Table of heat capacity at 300 K, elastic constant C13 and maximum zone-centre phonon frequency without LO shift for crystals of three elements

We calculated the heat capacity at 300 K, elastic constant C13 and maximum zone-centre phonon frequency without LO shift of 15 crystals of three elements with PET-OMAD-S, using UPET 0.3.1, and list them in the following table. The listed mean atomic mass derives from composition alone, not from the calculations.

| crystal | mean atomic mass (u) | isobaric heat capacity at 300 K (J/(K·mol of atoms)) | C13 (GPa) | max. phonon at Γ, no LO shift (cm⁻¹) |
|---|---|---|---|---|
| YGaN2 (P-4m2) | 46.7 | 19.7 | 106.5 | 590.97 |
| NaInSe2 (R-3m) | 73.9 | 24.7 | 23.7 | 198.94 |
| AlGa2As3 (P3m1) | 65.2 | 23.0 | 32.5 | 355.56 |
| BaClF (P4/nmm) | 63.9 | 24.6 | 35.7 | 275.89 |
| AlIn2Sb3 (I-4m2) | 103.7 | 23.8 | 35.9 | 305.77 |
| CaFe2As2 (I4/mmm) | 60.3 | 23.3 | 59.0 | 328.44 |
| NaSrP (P-62m) | 47.2 | 24.2 | 20.8 | 245.33 |
| Al2BSb3 (P3m1) | 71.7 | 22.0 | 36.9 | 539.81 |
| TaRh2Ir (P4/mmm) | 144.7 | 24.0 | 191.9 | 217.75 |
| LaAgPb2 (P4/nmm) | 165.3 | 25.7 | 39.2 | 125.03 |
| AlPO4 (I-4) | 20.3 | 15.6 | 12.9 | 1083.56 |
| KCuTe (P6_3/mmc) | 76.7 | 25.0 | 9.7 | 186.71 |
| NaZnAs (P4/nmm) | 54.4 | 25.0 | 20.4 | 223.07 |
| LuOF (R-3m) | 70.0 | 21.7 | 87.3 | 436.85 |
| ScInN2 (I-42d) | 46.9 | 19.3 | 119.8 | 598.87 |

Values of maximum zone-centre phonon frequency without LO shift range from 125.03 cm⁻¹ for LaAgPb2 to 1083.56 cm⁻¹ for AlPO4. Crystals with a higher heat capacity at 300 K tend to have a lower maximum zone-centre phonon frequency without LO shift. Compared with TaRh2Ir, BaClF has a higher heat capacity at 300 K (24.6 J/(K·mol of atoms) versus 24.0 J/(K·mol of atoms)) and yet a higher maximum zone-centre phonon frequency without LO shift (275.89 cm⁻¹ versus 217.75 cm⁻¹). Grouping the crystals by whether they contain aluminium gives a mean maximum zone-centre phonon frequency without LO shift of 571.17 cm⁻¹ for the 4 that do and 311.62 cm⁻¹ for the others.